## Calculation results for crystals of the CsCl type, volume per atom and Drude plasma energy

VASP was used with PBE+D3(BJ) to calculate the volume per atom and Drude plasma energy of 7 crystals of the CsCl type. The table gives the results.

| crystal | volume per atom (Å³) | Drude plasma energy (eV) |
|---|---|---|
| LiLu | 22.69 | 3.820 |
| LuAg | 21.78 | 5.298 |
| LuAu | 21.28 | 5.863 |
| LiAg | 14.61 | 7.832 |
| LiIn | 18.30 | 8.014 |
| MgAg | 17.45 | 8.572 |
| CdAg | 18.42 | 9.167 |

Crystals with a higher Drude plasma energy mostly have a smaller volume per atom. CdAg and LiAg break the tendency. With 9.167 eV, the Drude plasma energy of CdAg is higher than the 7.832 eV of LiAg. Its volume per atom, 18.42 Å³, is larger than the 14.61 Å³ of LiAg.

For LiLu, the volume per atom is 22.69 Å³. No other crystal here reaches that. At the other end stands LiAg, with 14.61 Å³. 3 crystals in the table contain lutetium. Their mean volume per atom is 21.92 Å³. The others average 17.20 Å³.